**Crystals of three elements: calculated band gaps**

The following table gives calculated values of band gaps for 10 crystals of three elements. The calculations were carried out in PySCF 2.15.1 at the RPBE+D3(BJ) level. All calculations start from crystal structures that had been relaxed beforehand with PBEsol. No calculation was needed for the mean atomic mass, which is obtained directly from the chemical formula.

| crystal | structure | mean atomic mass (u) | band gap (eV) |
|---|---|---|---|
| K2ICl | P4/mmm | 60 | 4.660 |
| Cs2ICl | P4/mmm | 107 | 4.593 |
| AlGa2N3 | P3m1 | 35 | 2.434 |
| Al3In2P5 | Imm2 | 47 | 1.726 |
| Cu2AgI3 | I-4m2 | 103 | 1.152 |
| AlGa2As3 | P3m1 | 65 | 0.814 |
| AlInAs2 | R3m | 73 | 0.664 |
| AlGa2Sb3 | P3m1 | 89 | 0.377 |
| Al3P2N | P3m1 | 26 | 0.151 |
| In3P2N | P3m1 | 70 | 0.000 |

- Within the table, K2ICl has the largest band gap, at 4.660 eV, while In3P2N has the smallest, at 0.000 eV.
- Sorting the crystals by band gap does not bring their mean atomic mass into any recognizable order.
- The mean band gap amounts to 3.468 eV among the 3 crystals that contain iodine and to 0.881 eV among the remaining ones.